Minimum direct gaps of crystals of space group Imm2

This table covers 11 crystals of space group Imm2. Its columns give the minimum direct gaps, computed with PBE using SIESTA. The mean atomic mass needs no calculation of this kind. You can read it off the formula. These numbers do not show which crystals can actually be made. A few of them exist only on paper.

| crystal | mean atomic mass (u) | minimum direct gap (eV) |
|---|---|---|
| Na3LiZn2S4 | 33 | 1.68 |
| Ga5SbP4 | 59 | 0.50 |
| Al7As6P | 48 | 1.50 |
| LuYGaN3 | 63 | 1.37 |
| Al5SbP4 | 38 | 0.61 |
| Mg5TeSe3S | 52 | 2.08 |
| BeCd2O3 | 47 | 0.51 |
| Li3GeC2 | 20 | 1.26 |
| SiGe5 | 65 | 0.15 |
| Al3Ga2As5 | 60 | 1.22 |
| B5SbP4 | 30 | 0.65 |

The mean atomic mass and the minimum direct gap do not track each other here. Knowing one tells you little about the other.